# Computed substitution energy and change in volume per atom of silicon-doped crystals that contain aluminium

The data set covers 11 silicon-doped crystals that contain aluminium. For each crystal it gives substitution energy and change in volume per atom, calculated with r2SCAN using VASP 6.6.1.

```
crystal     crystal structure                      defect  substitution energy (eV)  change in volume (%)
Al4NiCu                  P3m1  Si-doped, cell of 24 atoms                       0.3                -0.803
ZrAl2                P6_3/mmc  Si-doped, cell of 36 atoms                       0.3                -0.687
TiAl6Mo                P4/mmm  Si-doped, cell of 32 atoms                       0.1                -0.609
Al5B2As5P2                R3m  Si-doped, cell of 42 atoms                       1.8                -0.601
TiAlRu2               Heusler  Si-doped, cell of 32 atoms                      -0.6                -0.533
AlAs                rock salt  Si-doped, cell of 32 atoms                       1.1                -0.279
AlAg                       Pm  Si-doped, cell of 32 atoms                       0.8                -0.188
Ga3AlN4                 P-43m  Si-doped, cell of 32 atoms                       2.5                -0.069
GaAlN2                   P3m1  Si-doped, cell of 48 atoms                       3.1                 0.319
GaAlSb2                    Pm  Si-doped, cell of 24 atoms                       1.5                 0.549
Al2GaIn2P5                R3m  Si-doped, cell of 30 atoms                       2.1                 0.592
```

The substitution energies mostly follow the changes in volume per atom. A crystal with a larger change in volume per atom usually has a higher substitution energy. Si-doped AlAg and Si-doped Al5B2As5P2 are one exception to this. The change in volume per atom of Si-doped AlAg is larger (-0.188 % against -0.601 %). Its substitution energy is lower (0.8 eV against 1.8 eV). Si-doped TiAlRu2 and Si-doped Al4NiCu are a further exception. Si-doped TiAlRu2 has the larger change in volume per atom, at -0.533 % against -0.803 %. Its substitution energy is still lower, at -0.6 eV against 0.3 eV. The 4 crystals that contain gallium have a mean change in volume per atom of 0.348 %. The others have a mean of -0.529 %. Si-doped TiAl6Mo and Si-doped Al5B2As5P2 share almost the same change in volume per atom: -0.609 % against -0.601 %. Their substitution energy differs clearly: 0.1 eV against 1.8 eV. The change in volume per atom ranges from -0.803 % for Si-doped Al4NiCu to 0.592 % for Si-doped Al2GaIn2P5. Defect energies use the pure elements as the reference for exchanged atoms. Every defect is neutral.